In the following table, 8 crystals of space group R3m are compared by their elastic constant C11 and shear modulus, as calculated with PET-OMat-S in UPET 0.3.1.

| crystal | C11 (GPa) | shear modulus (GPa) |
|---|---|---|
| Co3Ni3Ru | 360 | 103 |
| ScAlIn2N4 | 345 | 104 |
| Ti4Co7Si3Ge3 | 327 | 107 |
| MnGaPtOs | 326 | 72 |
| TiCoRu3Si10 | 186 | 48 |
| Al5Sb2P3 | 110 | 34 |
| Hg5TeSe2S2 | 60 | 15 |
| SrSbH | 46 | 14 |

There is a general tendency for the shear modulus to be higher when the elastic constant C11 is higher. Against this tendency, the shear modulus of Co3Ni3Ru is lower than that of Ti4Co7Si3Ge3, 103 GPa as opposed to 107 GPa, even though Co3Ni3Ru has the higher elastic constant C11 of the two (360 GPa as opposed to 327 GPa). The highest elastic constant C11 belongs to Co3Ni3Ru (360 GPa), the lowest to SrSbH (46 GPa).